For 9 crystals of four elements, the band gap and effective electron mass were calculated with LDA using GPAW, and the results are collected in the table below. Note on method: the structures were relaxed with PBE ahead of, and independently of, the calculations reported here. The column for mean atomic mass follows from each formula alone and is independent of the calculations.

```
crystal     structure  mean atomic mass (u)  band gap (eV)  electron mass (mₑ)
Cd2PbSe2S       I-4m2                 103.7          0.847               0.242
ScTaPb2S6        Pmma                  83.3          0.344               0.375
Sc3BiSe2O4       Amm2                  56.6          0.825               0.766
Na2BiSbO4          C2                  55.1          1.141               0.440
Na2TaNbO6        P4/m                  41.6          1.829               0.414
K6CrIrF12        R-3m                  35.3          2.060               2.619
Mg2HfSiO6          R3                  35.1          4.675               0.560
K6CrRhF12        R-3m                  30.9          1.481               4.611
ZrSi4GeN8          Pm                  27.7          2.589               0.770
```

As a rule, though not without exceptions, the crystals with a larger effective electron mass are those with a lower mean atomic mass. One departure from the trend involves Sc3BiSe2O4 and Na2TaNbO6. The effective electron mass is 0.766 mₑ for Sc3BiSe2O4 and 0.414 mₑ for Na2TaNbO6, whereas the mean atomic mass is 56.6 u and 41.6 u respectively, so the mean atomic mass of Sc3BiSe2O4 is higher despite its larger effective electron mass. The effective electron mass ranges from 0.242 mₑ for Cd2PbSe2S up to 4.611 mₑ for K6CrRhF12.

Whether every one of these crystals can actually be made is not something these calculations show. Some are known only on paper.